# Computed density and volume per atom for crystals that contain lithium

The table below lists the density and volume per atom of 12 crystals that contain lithium, calculated with LDA in VASP. The mean atomic mass column needs no calculation of the crystal. The formula fixes it.

<table>
<tr><th>crystal</th><th>density (g/cm³)</th><th>volume per atom (Å³)</th><th>mean atomic mass (u)</th></tr>
<tr><td>Li3Mg (Pmm2)</td><td>0.99</td><td>18.83</td><td>11</td></tr>
<tr><td>LiMg (Cmmm)</td><td>1.32</td><td>19.59</td><td>16</td></tr>
<tr><td>LiMg (Pmma)</td><td>1.38</td><td>18.78</td><td>16</td></tr>
<tr><td>LiMg (CsCl type)</td><td>1.39</td><td>18.73</td><td>16</td></tr>
<tr><td>LiMg2 (R32)</td><td>1.52</td><td>20.21</td><td>19</td></tr>
<tr><td>LiSc (CsCl type)</td><td>2.21</td><td>19.52</td><td>26</td></tr>
<tr><td>Li2Pd (P6/mmm)</td><td>5.18</td><td>12.86</td><td>40</td></tr>
<tr><td>LiBi (P6_3/mmc)</td><td>6.82</td><td>26.28</td><td>108</td></tr>
<tr><td>LiTaO3 (R3c)</td><td>7.70</td><td>10.17</td><td>47</td></tr>
<tr><td>LiPb (CsCl type)</td><td>8.69</td><td>20.45</td><td>107</td></tr>
<tr><td>LiPb (R-3m)</td><td>8.71</td><td>20.42</td><td>107</td></tr>
<tr><td>LiW (Fd-3m)</td><td>11.24</td><td>14.09</td><td>95</td></tr>
</table>

There is a clear tendency in the table. Crystals whose mean atomic mass is higher usually have a density that is higher. LiW and LiBi break the rule: LiBi has a higher mean atomic mass (108 u against 95 u) and still a lower density (6.82 g/cm³ against 11.24 g/cm³). The extra room per atom decides the matter. With 26.28 Å³ per atom against 14.09 Å³, LiBi is less dense than LiW despite its heavier atoms. As a rule, LDA gives slightly smaller volumes than measured, and so slightly higher densities.